# Density of states near the Fermi level and work function for a set of sheets that contain niobium

For 8 sheets that contain niobium, the density of states near the Fermi level and work function were calculated in GPAW 26.7.0 at the r2SCAN level and are listed below. All geometries come from an earlier relaxation with PBE+D3(BJ).

```
crystal                             form  DOS within 0.2 eV of the Fermi level (states/eV per atom)  work function (eV)
NbTeSe                          2 layers                                                        0.9               5.086
NbSe2      turned 180°, Se over a hollow                                                        0.8               5.715
NbS2        turned 180°, S over a hollow                                                        0.8               6.239
NbWSe4                          2 layers                                                        0.5               5.557
NbMoSe2S2                       2 layers                                                        0.4               5.859
Nb2CS2                          3 layers                                                        0.3               5.715
Nb2PdS6                         2 layers                                                        0.2               5.665
ScNbSe4                         2 layers                                                        0.1               5.848
```

Sorting by work function does not bring the densities of states near the Fermi level into any recognisable pattern.